**Calculated volume per atom and Fermi velocity of crystals that contain calcium**

The values in the table were not taken from experiment but calculated with PBE in SIESTA 5.4.2: they gave the volume per atom and Fermi velocity of 6 crystals that contain calcium. Unlike the other columns, the mean atomic mass was not calculated but taken from the chemical formula.

```
crystal,volume per atom (Å³),mean Fermi velocity (×10⁵ m/s),mean atomic mass (u)
CaFeSO (Pmmm),16.67,3.4,36.00
CaCuSO (Pmmm),16.70,5.4,37.92
CaPdSO (Pmmm),17.75,2.9,48.64
CaSi2 (R-3m),22.63,4.1,32.08
Ca3Pb (Cu3Au type),32.76,2.4,81.86
CaLa (P4/mmm),39.28,3.2,89.49
```

As a rule, though not without exceptions, the crystals with the larger volume per atom were also those with the higher mean atomic mass. For CaSi2 compared with CaCuSO, the tendency was reversed. The volume per atom was 22.63 Å³ against 16.70 Å³, while the mean atomic mass was 32.08 u against 37.92 u, so CaSi2 had the larger volume per atom and still the lower mean atomic mass. Taking only the 3 crystals that contain sulfur, we obtained a mean volume per atom of 17.04 Å³, compared with 31.56 Å³ for all others.

Volumes calculated with PBE are usually slightly larger than measured, and the densities are correspondingly slightly too low.